The table below lists the density and Fermi velocity of 8 crystals that contain sulfur, which we calculate with r2SCAN in GPAW 26.7.0.

```
crystal,structure,density (g/cm³),mean Fermi velocity (×10⁵ m/s)
KS,rock salt,1.823,1.11
BeSnS2,P-4m2,3.688,3.27
FeS,rock salt,4.662,2.19
Ga2TeS,R-3m,5.827,8.57
PbS,P4_2/mmc,6.176,3.35
ZnHgSeS,P4/mmm,7.751,6.17
HgPbSeS,P4/mmm,8.569,6.60
LuS,rock salt,8.930,9.72
```

Crystals with a higher Fermi velocity tend to have a higher density as well, though the relation is not strict. Compared with ZnHgSeS, Ga2TeS has a higher Fermi velocity, 8.57 ×10⁵ m/s against 6.17 ×10⁵ m/s, but a density that is lower, 5.827 g/cm³ against 7.751 g/cm³. LuS has the highest density in the table, 8.930 g/cm³, and KS has the lowest, 1.823 g/cm³.